Longitudinal speed of sound, density, shear modulus and bulk modulus of crystals that contain manganese: Calculated Values

The table lists the longitudinal speed of sound, density, shear modulus and bulk modulus of 9 crystals that contain manganese, calculated with PET-OMat-S in UPET 0.3.1.

| crystal | longitudinal speed of sound (km/s) | density (g/cm³) | shear modulus (GPa) | bulk modulus (GPa) |
|---|---|---|---|---|
| CaMnCo10 (P6/mmm) | 5.308 | 7.2 | 52.54 | 132 |
| Mn5Fe4Co6Ni (Fmmm) | 5.640 | 8.6 | 103.47 | 136 |
| MnNi4Pt2Ru (Pmm2) | 4.788 | 12.6 | 84.17 | 177 |
| MnFeNiPt (P4mm) | 4.914 | 11.5 | 74.74 | 179 |
| TiVMnNi (P4mm) | 6.055 | 7.0 | 56.67 | 179 |
| MnAlCo2 (P4/mmm) | 6.602 | 7.2 | 97.09 | 184 |
| MnAlCo2 (P4_2/mmc) | 6.654 | 7.2 | 95.34 | 191 |
| TiV3Mn8 (P-4m2) | 6.166 | 7.4 | 59.48 | 201 |
| MnFeB2 (Pmn2_1) | 8.175 | 6.7 | 154.22 | 243 |

At 12.6 g/cm³, the density of MnNi4Pt2Ru is the highest in the set, and at 6.7 g/cm³, that of MnFeB2 is the lowest. In most pairs, the crystal with the higher longitudinal speed of sound has the lower density. MnAlCo2 (P4/mmm) and TiVMnNi run against this tendency: MnAlCo2 (P4/mmm) has the higher longitudinal speed of sound (6.602 km/s against 6.055 km/s), yet its density is higher, 7.2 g/cm³ against 7.0 g/cm³. The 4 crystals that contain nickel have a mean density of 9.9 g/cm³, the others one of 7.1 g/cm³.